### Calculated density and mean nearest-neighbour distance for a set of crystals of space group Pa-3

UPET calculations with PET-OMat-S give the density and mean nearest-neighbour distance of the 16 crystals of space group Pa-3 listed here. The mean atomic mass is not a calculated result but follows from the formula.

| crystal | mean atomic mass (u) | density (g/cm³) | mean nearest-neighbour distance (Å) |
|---|---|---|---|
| AlHO2 | 15 | 3.58 | 1.387 |
| InHO2 | 37 | 6.26 | 1.468 |
| GeN2 | 34 | 6.27 | 1.654 |
| MgH2 | 9 | 1.55 | 1.972 |
| CoS2 | 41 | 4.88 | 2.197 |
| FeS2 | 40 | 5.09 | 2.211 |
| NiP2 | 40 | 4.93 | 2.219 |
| MnS2 | 40 | 4.83 | 2.257 |
| MgS2 | 29 | 2.54 | 2.270 |
| GeP2 | 45 | 4.05 | 2.271 |
| CdS2 | 59 | 4.45 | 2.303 |
| MnSe2 | 71 | 7.18 | 2.409 |
| CoSe2 | 72 | 7.15 | 2.431 |
| OsSe2 | 116 | 10.61 | 2.499 |
| MgSe2 | 61 | 4.37 | 2.519 |
| AuSb2 | 147 | 9.45 | 2.801 |

- AuSb2 has the largest mean nearest-neighbour distance (2.801 Å), AlHO2 the smallest (1.387 Å).
- Where the mean atomic mass is higher, the mean nearest-neighbour distance is usually larger too.
- Compared with MgS2, CoS2 has a higher mean atomic mass, 41 u against 29 u, but a smaller mean nearest-neighbour distance, 2.197 Å against 2.270 Å.
- The trend also fails for InHO2 versus MgH2, where the higher mean atomic mass of InHO2 (37 u vs. 9 u) is accompanied by a smaller mean nearest-neighbour distance (1.468 Å vs. 1.972 Å).